### Crystals that contain tellurium: volume per atom, density and formation energy

Calculated volume per atom, density and formation energy of 13 crystals that contain tellurium are given below. Method: PBEsol+D3(BJ). Program: GPAW. Unlike the other values, the mean atomic mass is not computed. It is derived from the formula.

```
crystal,volume per atom (Å³),mean atomic mass (u),density (g/cm³),formation energy (eV/atom)
K2Ga2TeSO2 (Pmm2),22.2,51,3.83,-1.15
KGaTeO (Pmm2),24.2,63,4.32,-1.04
MgCd3TeSe3 (P3m1),28.2,91,5.34,-0.55
Al4TeSe2S (P3m1),24.0,53,3.68,-0.54
Ga4TeSeS2 (P3m1),22.9,69,4.98,-0.52
Ga4TeSe2S (P3m1),23.6,75,5.25,-0.48
Mg2AlAuTe4 (I-42m),30.2,98,5.38,-0.43
BeCd3TeSe3 (P3m1),25.6,89,5.75,-0.43
Cd3HgTeSe3 (P3m1),28.7,113,6.53,-0.35
Zn3BeTe4 (P3m1),25.4,89,5.85,-0.29
AlAgTe2 (I-42d),28.8,98,5.63,-0.20
AlAuTe2 (I-42d),28.5,120,6.98,-0.15
HgTe (P6_422),29.4,164,9.27,-0.05
```

Mg2AlAuTe4 has the largest volume per atom in the table (30.2 Å³), K2Ga2TeSO2 the smallest (22.2 Å³). The table shows a tendency toward a higher mean atomic mass in crystals with a larger volume per atom. One exception: Mg2AlAuTe4, with volume per atom 30.2 Å³, has a mean atomic mass of 98 u, while AlAuTe2, with volume per atom 28.5 Å³, has 120 u. So Mg2AlAuTe4 has the larger volume per atom but its mean atomic mass is lower.